The table lists the elastic constant C13, volume per atom and maximum zone-centre phonon frequency without LO shift of 10 crystals that contain nitrogen, calculated with MACE-MPA-0 in MACE.

| crystal | C13 (GPa) | volume per atom (Å³) | max. phonon at Γ, no LO shift (cm⁻¹) |
|---|---|---|---|
| MgSiN2 (P3m1) | 75 | 11.03 | 1021.52 |
| Zr2HfTaN4 (P-6m2) | 167 | 11.63 | 623.21 |
| ZrTaN2 (P-6m2) | 176 | 11.36 | 620.20 |
| TaW2MoN4 (P-3m1) | 258 | 10.24 | 586.19 |
| ZrTi2NbN4 (R3m) | 206 | 10.57 | 538.88 |
| Zr2TiNb2N5 (R-3m) | 238 | 11.18 | 484.63 |
| Al2Ga3InAs3N3 (P31m) | 52 | 17.12 | 475.76 |
| Hf4Ru2BN (P-3m1) | 105 | 15.40 | 436.77 |
| Zr3HfV2N6 (P-3m1) | 151 | 11.28 | 421.38 |
| ZrAlN (P31m) | 109 | 13.37 | 386.69 |

As a rule, the volume per atom is smaller where the elastic constant C13 is higher, with some exceptions. One exception is Zr2HfTaN4. It has a higher elastic constant C13 than MgSiN2, 167 GPa against 75 GPa, but a larger volume per atom, 11.63 Å³ against 11.03 Å³. Al2Ga3InAs3N3 has the largest volume per atom in the table (17.12 Å³). The smallest belongs to TaW2MoN4 (10.24 Å³).